Calculated bulk modulus, elastic constant C44 and formation energy of crystals of space group I4/mmm

Each row of the table corresponds to one of 11 crystals of space group I4/mmm and gives its bulk modulus, elastic constant C44 and formation energy. The values were calculated with MACE-MPA-0 using MACE.

```
crystal	bulk modulus (GPa)	C44 (GPa)	formation energy (eV/atom)
Co3Ag	165.9	78	0.358
MnCo5Pd2	164.5	114	0.064
V7Ni	196.7	48	-0.042
Fe2Ni3Pt2	195.0	112	-0.063
BaRu2Bi2	62.6	34	-0.088
ScGa4Mo2	141.2	43	-0.312
HfAl8Co4	139.6	60	-0.489
La2NiS4	77.4	21	-1.545
Zr2HfN3	258.4	104	-1.770
Ba3In2O6	84.2	35	-2.274
Li2Ta2PbO7	114.1	76	-2.594
```

The elastic constant C44 is highest for MnCo5Pd2, with 114 GPa, and lowest for La2NiS4, with 21 GPa. In general, the elastic constant C44 follows the bulk modulus: where the bulk modulus is higher, the elastic constant C44 is usually higher too. An example that runs the other way is V7Ni, whose bulk modulus of 196.7 GPa is higher than the 164.5 GPa of MnCo5Pd2, while its elastic constant C44, 48 GPa, is lower than the 114 GPa found for MnCo5Pd2. V7Ni and Fe2Ni3Pt2 have nearly the same bulk modulus, 196.7 GPa and 195.0 GPa, but clearly different elastic constants C44, 48 GPa and 112 GPa.